### Change in volume per atom and density of states near the Fermi level of point defects in crystals that contain molybdenum

Below are 15 point defects in crystals that contain molybdenum with their change in volume per atom and density of states near the Fermi level. Each value was calculated in VASP with PBEsol.

| crystal | crystal structure | defect | change in volume (%) | DOS within 0.4 eV of the Fermi level (states/eV per atom) |
|---|---|---|---|---|
| PtIrMo6 | Pm-3 | Au-doped, cell of 32 atoms | 0.40 | 1.00 |
| Mo5SiB2 | I4/mcm | Ga-doped, cell of 32 atoms | 0.52 | 0.61 |
| HfMo2 | cubic Laves | Re-doped, cell of 24 atoms | -0.15 | 0.56 |
| TaWMo2Si8 | Pmmm | 6.25% In | 2.76 | 0.26 |
| MoSiC2 | P-4m2 | Nb-doped, cell of 32 atoms | 0.50 | 0.63 |
| MoC | WC type | 5.56% Mn | -1.20 | 0.22 |
| TiNb2MoN4 | P-3m1 | 6.25% C | 0.41 | 0.39 |
| ZrMoN2 | P-6m2 | Ti-doped, cell of 36 atoms | -1.14 | 0.52 |
| Ni2MoSi3 | R3m | Sb-doped, cell of 24 atoms | 3.39 | 0.51 |
| WMo3N4 | P-3m1 | 8.33% Bi | 3.92 | 0.41 |
| ZrAlMoN3 | I4mm | 16.7% S | 8.40 | 0.37 |
| TaCo4Mo | F-43m | V-doped, cell of 24 atoms | -1.14 | 1.60 |
| AlNiCuMo | P4mm | 12.5% Ag | 1.49 | 0.56 |
| Ru4Mo | P-6m2 | 4.17% Co | -0.71 | 0.94 |
| TaMoN2 | P3m1 | C-doped, cell of 32 atoms | 0.24 | 0.29 |

Knowing the change in volume per atom of a crystal here does not help predict its density of states near the Fermi level. ZrAlMoN3 with 16.7% S has the largest change in volume per atom in the table, 8.40 %. MoC with 5.56% Mn has the smallest change in volume per atom, -1.20 %.